Calculations with B3PW91 in VASP 6.6.1 give the band gaps of the 12 crystals of three elements shown in the table. These calculations start from structures relaxed with HSE06. The mean atomic mass is not a result of the calculations. It follows directly from the chemical formula.

```
crystal,structure,mean atomic mass (u),band gap (eV)
AlBiO3,R3c,57,4.620
W3MoO12,P4,52,1.915
TaGaO4,P2/c,52,5.423
BaMoO4,I4_1/a,50,6.009
WMoO6,P4/n,47,2.024
WMo3O12,P4,41,1.661
BaMnF6,Fm-3m,38,5.684
NbGaO4,P2/c,38,5.046
SrMnF6,Fm-3m,32,5.696
HfSi5N8,I-4,31,5.146
MnZnF6,Fm-3m,29,4.602
ScB3N4,P-43m,17,4.597
```

The largest band gap in the table belongs to BaMoO4, with 6.009 eV. The smallest belongs to WMo3O12, with 1.661 eV. The band gap and the mean atomic mass show no clear relation in this table. The mean band gap is 1.867 eV over the 3 crystals that contain tungsten and 5.203 eV over the rest. With band gap values of 4.620 eV and 4.602 eV, AlBiO3 and MnZnF6 are almost equal in this respect. Their mean atomic masses, 57 u and 29 u, differ clearly.